Below are 14 point defects in crystals that contain oxygen. The columns give their maximum atomic spin moment and maximum gap near the Fermi level. These values come from PBE calculations in CP2K 2026.2. A separate relaxation with r2SCAN gave the crystal structures.

```
crystal,crystal structure,defect,max. spin moment of an atom (μB),max. gap near the Fermi level (eV)
LiTaO3,R3c,"Ta vacancy, cell of 39 atoms",1.094,2.28
YTaO4,P2/c,"Y vacancy, cell of 23 atoms",0.589,3.00
Na2MoO4,spinel,"V-doped, cell of 28 atoms",0.281,3.81
Si2GeO6,C2,"Cu interstitial, cell of 37 atoms",0.407,1.45
ZrSiO4,C2,16.7% Ga,0.490,2.89
LuYTa2O8,C2,"middle pair of N dopants, cell of 24 atoms",0.000,3.25
Mg2Hf3O8,P6_3mc,"Mg vacancy (4-fold site), cell of 25 atoms",0.652,3.75
TiO2,rutile,"Ti vacancy, cell of 23 atoms",1.050,1.43
Na2O,antifluorite,"Na vacancy, cell of 47 atoms",0.161,2.11
ZrHfO4,I4_1/a,"Hf vacancy, cell of 23 atoms",0.808,3.33
ZnCr2O4,I4_1/amd,"O interstitial, cell of 29 atoms",2.969,1.44
Mg2Zr3O8,P6_3mc,"Mg-on-Zr antisite, cell of 26 atoms",0.825,3.04
Sc2SO2,P6_3/mmc,"Sc vacancy, cell of 29 atoms",0.195,2.07
BaSnP2O8,C2/m,12.5% Si,0.633,3.74
```

No clear link between the maximum atomic spin moment and the maximum gap near the Fermi level appears in this table. The maximum atomic spin moment ranges from 0.000 μB to 2.969 μB. The low end is LuYTa2O8 (middle pair of N dopants). The high end is the O interstitial in ZnCr2O4.